A worked example: band gap, formation energy and mean nearest-neighbour distance in crystals that contain oxygen

We calculated the band gap, formation energy and mean nearest-neighbour distance of 12 crystals that contain oxygen with rSCAN, running the calculations in VASP. The table gathers the results. Unlike the other values, the mean atomic mass is simply worked out from the formula of each crystal.

```
crystal	mean atomic mass (u)	band gap (eV)	formation energy (eV/atom)	mean nearest-neighbour distance (Å)
Zr2NbO6 (P-3m1)	41.3	0.000	-3.362	2.169
SrAl2SnO6 (P4/mmm)	35.6	0.000	-2.571	1.981
PbSbNO2 (P4/mmm)	75.0	0.000	-0.695	2.189
Hf3Nb2O10 (I4/mmm)	58.8	0.000	-3.295	2.174
Ta3VN4O4 (Cm)	59.5	1.392	-1.978	1.892
Li2BiSbO6 (R3)	44.1	2.173	-1.623	2.023
Nb2SnPb3O9 (Pm)	71.3	2.221	-2.094	2.049
ZrTiPb2O6 (I4mm)	64.9	2.535	-2.692	2.043
SiO2 (fluorite)	20.0	2.654	-1.735	1.960
TiSnO4 (Pnc2)	38.4	3.463	-2.625	1.918
TiSiO4 (I-4)	23.3	4.491	-3.125	1.647
AlPO4 (P3_221)	20.3	6.529	-2.942	1.558
```

Compare SrAl2SnO6 and SiO2. Their mean nearest-neighbour distance is almost identical (1.981 Å and 1.960 Å), while their band gap differs clearly (0.000 eV and 2.654 eV). As a rough rule, crystals with a larger mean nearest-neighbour distance tend to have a smaller band gap. Nb2SnPb3O9 and SrAl2SnO6 run against this tendency. Nb2SnPb3O9 has the larger mean nearest-neighbour distance of the two (2.049 Å and 1.981 Å), while its band gap is larger (2.221 eV and 0.000 eV). If we take only the crystals that contain niobium, there are 3 of them, and their mean band gap is 0.740 eV. The remaining ones come to 2.582 eV.